# Computed defect formation energy and maximum gap near the Fermi level for point defects in crystals that contain manganese

We calculated the defect formation energy and maximum gap near the Fermi level of 12 point defects in crystals that contain manganese. The method was PBE, and the runs were done in the unnamed plane-wave code.

| crystal | crystal structure | defect | defect formation energy (eV) | max. gap near the Fermi level (eV) |
|---|---|---|---|---|
| Rb2MnS2 | Ibam | H interstitial, cell of 31 atoms | 0.77 | 0.855 |
| MnAl2O4 | spinel | Al vacancy, cell of 55 atoms | 6.38 | 2.021 |
| Cs2MnTe2 | Ibam | Te vacancy, cell of 29 atoms | 3.47 | 0.848 |
| Li2MgMn3O8 | R-3m | Li vacancy, cell of 55 atoms | 4.59 | 0.861 |
| MnO | R-3m | Mn vacancy, cell of 27 atoms | -0.02 | 0.649 |
| MnZnO2 | P1 | O vacancy (site 3 of 4), cell of 31 atoms | 3.46 | 0.754 |
| MnS | Cmc2_1 | Mn interstitial, cell of 33 atoms | 2.97 | 0.428 |
| Na4Li2MnCl8 | I4/mmm | Na vacancy, cell of 29 atoms | 3.17 | 1.613 |
| MnNiO3 | R-3 | O interstitial, cell of 41 atoms | 2.96 | 0.656 |
| K2MnPI | Ima2 | P-on-Mn antisite, cell of 30 atoms | -0.26 | 0.439 |
| Mn2NiO3 | P-3m1 | Mn vacancy, cell of 47 atoms | 0.33 | 0.220 |
| MnZnS2 | Cm | Zn interstitial, cell of 33 atoms | 1.99 | 0.352 |

The Al vacancy in MnAl2O4 has the largest maximum gap near the Fermi level here, 2.021 eV. The Mn vacancy in Mn2NiO3 has the smallest, 0.220 eV. Put the defect formation energy next to the maximum gap near the Fermi level. Where the defect formation energy is higher, the maximum gap near the Fermi level is mostly larger as well. The Mn interstitial in MnS and the H interstitial in Rb2MnS2 break the pattern. The defect formation energy of the Mn interstitial in MnS is higher: 2.97 eV against 0.77 eV. But its maximum gap near the Fermi level is smaller: 0.428 eV against 0.855 eV. The defects carry no charge. Their energies are given for exchange of atoms with the pure elements.